### Crystals of space group P2/m that contain nitrogen compared by lattice parameter a, density and formation energy

For 9 crystals of space group P2/m that contain nitrogen, lattice parameter a, density and formation energy were calculated with PET-OMAD-S, using UPET 0.3.1. The results are collected below. Mean atomic mass follows from the formula alone and is not a result of the calculations.

```
crystal    a (Å)  density (g/cm³)  formation energy (eV/atom)  mean atomic mass (u)
ScGaN2      5.33             5.73                      −1.105                    36
YScAlGaN4   5.49             5.28                      −1.155                    36
Al2GaInN4   5.22             6.31                      −0.588                    37
NaScZn4N4   5.76             5.70                      −0.395                    39
Y2AlGaN4    5.43             5.97                      −1.175                    41
ZrTiN2      5.37             6.57                      −1.918                    42
Y6ScBN8     5.92             5.61                      −1.350                    44
ScInN2      5.58             6.57                      −0.935                    47
SrCaBrN     6.54             4.19                      −1.473                    55
```

SrCaBrN has the largest lattice parameter a in the table (6.54 Å), and Al2GaInN4 has the smallest lattice parameter a (5.22 Å). Crystals with higher mean atomic masses mostly have larger lattice parameters a as well. The trend does not always hold. ZrTiN2 has a higher mean atomic mass than YScAlGaN4 (42 u against 36 u), yet its lattice parameter a is smaller: 5.37 Å compared with 5.49 Å. A mean lattice parameter a of 5.37 Å holds for the 4 crystals that contain gallium. The rest average 5.83 Å.